### Computed mean nearest-neighbour distance and formation energy: crystals of space group I4/mmm that contain indium

Listed below are 12 crystals of space group I4/mmm that contain indium together with their mean nearest-neighbour distance and formation energy. All values were calculated with r2SCAN+rVV10 using the unnamed plane-wave code.

\begin{tabular}{lrr}
\hline
crystal & mean nearest-neighbour distance (Å) & formation energy (eV/atom) \\
\hline
CrIn2F4 & 2.22 & -2.12 \\
InAg4Sn2Sb & 2.83 & 0.21 \\
InNiSn & 2.69 & -0.14 \\
InAu4Sn2Sb & 2.80 & -0.10 \\
InCu4Sn2Sb & 2.67 & 0.24 \\
MnIn2F4 & 2.24 & -2.20 \\
In2FeF4 & 2.25 & -1.93 \\
Nb8In & 2.83 & -0.02 \\
In2NiF4 & 2.22 & -1.94 \\
In2CdF4 & 2.26 & -1.99 \\
InCuAg2 & 2.84 & 0.02 \\
InPd4Sn2Sb & 2.72 & -0.25 \\
\hline
\end{tabular}

No steady trend in mean nearest-neighbour distance is found down the group in the series InCu4Sn2Sb 2.67 Å, InAg4Sn2Sb 2.83 Å, InAu4Sn2Sb 2.80 Å. Crystals with a higher formation energy tend to have a larger mean nearest-neighbour distance as well. InCu4Sn2Sb and InAu4Sn2Sb go against this. Although the formation energy of InCu4Sn2Sb (0.24 eV/atom) is higher than that of InAu4Sn2Sb (-0.10 eV/atom), a smaller mean nearest-neighbour distance is obtained for InCu4Sn2Sb: 2.67 Å against 2.80 Å.